## Results for crystals of space group P3m1: elastic constant C11 and elastic constant C12

We calculated the elastic constant C11 and elastic constant C12 of 8 crystals of space group P3m1 with Stillinger-Weber, using LAMMPS, and collected the results in this table. The mean atomic mass is taken from the formula rather than from the calculations.

| crystal | C11 (GPa) | C12 (GPa) | mean atomic mass (u) |
|---|---|---|---|
| Cd2HgTe3 | 68.7 | 30.6 | 134.7 |
| Cd2Hg6Se3S5 | 97.1 | 45.3 | 114.1 |
| Zn3Hg3Se5S | 100.5 | 48.9 | 102.1 |
| Cd6TeSe3S2 | 94.1 | 33.3 | 91.9 |
| Zn3CdTe2Se2 | 105.0 | 50.3 | 90.2 |
| ZnCd2HgS4 | 124.5 | 48.6 | 77.4 |
| Zn4TeS3 | 188.4 | 97.1 | 60.7 |
| Zn5CdSe2S4 | 125.1 | 56.5 | 60.5 |

In most cases, the crystals with a higher elastic constant C12 also show a higher elastic constant C11. Not every pair fits. The elastic constant C12 of Zn3Hg3Se5S is higher than that of ZnCd2HgS4 (48.9 GPa against 48.6 GPa), and still the elastic constant C11 of Zn3Hg3Se5S is lower (100.5 GPa against 124.5 GPa).